# Calculated change in volume per atom, substitution energy and distance to the site's neighbours for indium-doped crystals

For 8 indium-doped crystals, the change in volume per atom, substitution energy and distance to the site's neighbours were calculated at the r2SCAN level using the unnamed code. The results are collected in the following table.

| crystal | crystal structure | defect | change in volume (%) | substitution energy (eV) | mean distance to neighbours (Å) |
|---|---|---|---|---|---|
| MgZn3Cd2O6 | Cm | In-doped, cell of 36 atoms | 0.338 | -0.7 | 2.0674 |
| ThGa2 | I4_1/amd | In-doped, +1.6% biaxial strain in the (001) plane, cell of 30 atoms | 0.745 | 0.8 | 2.5569 |
| Ge2Sn | P3m1 | In-doped, cell of 24 atoms | 1.538 | 0.1 | 2.6281 |
| VZn3 | Cu3Au type | In-doped, cell of 32 atoms | 1.798 | 0.4 | 2.7484 |
| Al3Rh2Ru | P4/mmm | In-doped, cell of 24 atoms | 2.229 | 1.9 | 2.6529 |
| CaNiGe | P4/nmm | In-doped, cell of 24 atoms | 2.619 | 0.7 | 2.6454 |
| Co | fcc | In-doped, cell of 27 atoms | 2.945 | 1.2 | 2.5891 |
| MgSiO3 | Cmcm | In-doped, cell of 60 atoms | 3.574 | 6.6 | 2.0788 |

The change in volume per atom ranges from 0.338 % for In-doped MgZn3Cd2O6 to 3.574 % for In-doped MgSiO3. In general, the higher the substitution energy, the larger the change in volume per atom, although the trend is not strict. An exception: In-doped ThGa2 has a higher substitution energy than In-doped VZn3 (0.8 eV and 0.4 eV), but the change in volume per atom of In-doped ThGa2, 0.745 %, is smaller than that of In-doped VZn3, 1.798 %.

All defects are taken as neutral. Their energies are given for exchange of atoms with the pure elements.